Listed below are 6 crystals of two elements with their elastic constant C33, effective electron mass, elastic constant C11 and elastic constant C12, all calculated with rev-vdW-DF2 in CP2K.

```
crystal  structure  C33 (GPa)  electron mass (mₑ)  C11 (GPa)  C12 (GPa)
BP        wurtzite     451.16               0.342        403         57
AlP       wurtzite     174.73               0.320        152         56
B2Te5         I4/m     112.79               0.353         58          0
HgCl        I4/mmm      73.85               0.574         21         18
MoTe2     P6_3/mmc      44.25               0.552        121         32
LiCl        I4/mmm      11.87               0.530         72         11
```

HgCl has the largest effective electron mass in the table, at 0.574 mₑ, and AlP the smallest, at 0.320 mₑ. Sorting by effective electron mass shows a tendency: the larger the effective electron mass, the lower the elastic constant C33, with some departures. For HgCl (effective electron mass 0.574 mₑ, elastic constant C33 73.85 GPa) and LiCl (effective electron mass 0.530 mₑ, elastic constant C33 11.87 GPa), the tendency fails: the larger effective electron mass belongs to HgCl, yet its elastic constant C33 is higher.